The 9 crystals of space group Cm that contain sulfur in the table below were calculated with PET-OMat-S+D3(BJ) in UPET 0.3.1, and for each we give the formation energy and maximum zone-centre phonon frequency without LO shift.

```
crystal      formation energy (eV/atom)  max. phonon at Γ, no LO shift (cm⁻¹)
MnCdS2                           −0.677                                   312
Ti2Sn3Se5S5                      −0.742                                   356
HfSn2SeS5                        −0.845                                   326
TiSn3SeS7                        −0.685                                   340
W2Mo2SeS7                        −0.932                                   458
Ga2In2Se3S                       −0.535                                   286
Bi3SbTe5S                        −0.224                                   217
GaInSeS                          −0.551                                   301
ZnCd5SeS5                        −0.680                                   302
```

- On the whole, the maximum zone-centre phonon frequency without LO shift falls as the formation energy rises.
- Compare MnCdS2 and ZnCd5SeS5. MnCdS2 has the higher formation energy, −0.677 eV/atom against −0.680 eV/atom, yet the maximum zone-centre phonon frequency without LO shift of MnCdS2, at 312 cm⁻¹, is higher than the 302 cm⁻¹ of ZnCd5SeS5.
- Bi3SbTe5S has the highest formation energy in the table, at −0.224 eV/atom, and W2Mo2SeS7 has the lowest formation energy, at −0.932 eV/atom.

It should be kept in mind that calculations like these do not show whether each of these crystals can be made, and some have so far existed only on paper.